**Calculated maximum atomic spin moment and gap between filled and empty levels of point defects in crystals that contain oxygen**

Calculations with BLYP in SIESTA 5.4.2 gave the maximum atomic spin moment and gap between filled and empty levels of 9 point defects in crystals that contain oxygen. The table shows the results. The geometries come from an earlier relaxation with HSE06.

```
crystal    crystal structure                       defect  max. spin moment of an atom (μB)  gap between filled and empty levels (eV)
MgTi2O5                 Cmcm    V-doped, cell of 48 atoms                              0.88                                     0.679
Si2N2O                Cmc2_1   Au-doped, cell of 40 atoms                              0.33                                     0.413
TaBiO4                   P-1   Zr-doped, cell of 24 atoms                              0.19                                     0.000
BaAl2O4               P6_322                       25% Pb                              0.23                                     0.000
Ba2LaNbO6               C2/m    P-doped, cell of 40 atoms                              0.56                                     0.328
Y2CN2O2             P6_3/mmc  C vacancy, cell of 41 atoms                              0.81                                     0.960
SnO2                    Pbcn   Ag-doped, cell of 24 atoms                              0.31                                     0.073
Ni2SiO4               spinel   Fe-doped, cell of 28 atoms                              3.61                                     0.000
ZrO2                  P2_1/c                     12.5% Ru                              1.40                                     0.022
```

The maximum atomic spin moment and the gap between filled and empty levels show no clear relation in this table.